Calculated change in volume per atom, density of states near the Fermi level and distance to the site's neighbours for point defects in crystals that contain selenium

Each row gives one of 10 point defects in crystals that contain selenium, with the change in volume per atom, density of states near the Fermi level and distance to the site's neighbours calculated with LDA in SIESTA.

```
crystal,crystal structure,defect,change in volume (%),DOS within 0.4 eV of the Fermi level (states/eV per atom),mean distance to neighbours (Å)
NbW3SeS7,P3m1,14.3% Sb,3.2,0.3,2.905
ReMo3Se4S4,Pm,12.5% Br,3.4,0.2,2.798
ZrSnSe2S2,P2/m,"25% Cl, +3% biaxial strain in the (100) plane",2.2,0.2,2.762
HfTaW2Se8,P-6m2,12.5% P,-2.7,0.4,2.613
NbWSe2S2,P-6m2,25% Br,0.0,0.2,2.609
ScNbSe2S2,P3m1,12.5% Cl,-0.1,0.6,2.563
Cu3Se2,P-42_1m,12.5% Cl,0.0,0.5,2.507
TaSe2,CdI2 type,"11.1% Al, −3% biaxial strain in the (0001) plane",-0.5,0.5,2.487
ZrTiSe2S2,P-3m1,25% P,-2.3,0.3,2.456
Ta3MoSe8,Cm,12.5% P,-0.9,0.6,2.423
```

The change in volume per atom ranges from −2.7 % for HfTaW2Se8 with 12.5% P to 3.4 % for ReMo3Se4S4 with 12.5% Br. In most cases, a crystal with a larger distance to the site's neighbours also has a larger change in volume per atom. HfTaW2Se8 with 12.5% P has a larger distance to the site's neighbours than Cu3Se2 with 12.5% Cl (2.613 Å against 2.507 Å). Its change in volume per atom, at −2.7 %, is nevertheless smaller than the 0.0 % of Cu3Se2 with 12.5% Cl. A mean change in volume per atom of −1.4 % holds for the 3 crystals that contain tantalum, and one of 0.9 % for the others.